Using SIESTA 5.4.2 at the WC level, we calculated the work function and density of states near the Fermi level of 9 films with (001) faces. The values are listed below. Structural relaxation was done beforehand, with PBEsol.

```
crystal,crystal structure,film,work function (eV),DOS within 0.2 eV of the Fermi level (states/eV per atom)
Pd2Pt3(001),C2/m,8.7 Å,4.97,1.755
TaW2Mo(001),C2/c,4.5 Å,4.42,1.181
Nb5Se2S2(001),C2/m,6.9 Å,3.42,0.676
Al9Pt2(001),P2_1/c,13.2 Å,4.23,0.307
TiN(001),rock salt,10.5 Å,2.76,0.411
AlCo(001),P2_13,6.8 Å,4.43,1.371
Ta2Fe7(001),–,"13 Å, Ta at the surface",4.44,0.974
MnSi(001),P2_13,6.7 Å,4.21,0.578
ZrNbP(001),Pnma,16.5 Å,3.61,0.511
```

- Of the crystals in the table, Pd2Pt3(001) has the highest density of states near the Fermi level (1.755 states/eV per atom) and Al9Pt2(001) the lowest density of states near the Fermi level (0.307 states/eV per atom).
- Crystals with a larger work function tend to have a higher density of states near the Fermi level as well, although the trend is not perfect.
- The trend does not hold everywhere. Compare Al9Pt2(001) and Nb5Se2S2(001), with a work function of 4.23 eV and 3.42 eV respectively. Although Al9Pt2(001) has the larger work function, its density of states near the Fermi level of 0.307 states/eV per atom is lower than the 0.676 states/eV per atom found for Nb5Se2S2(001).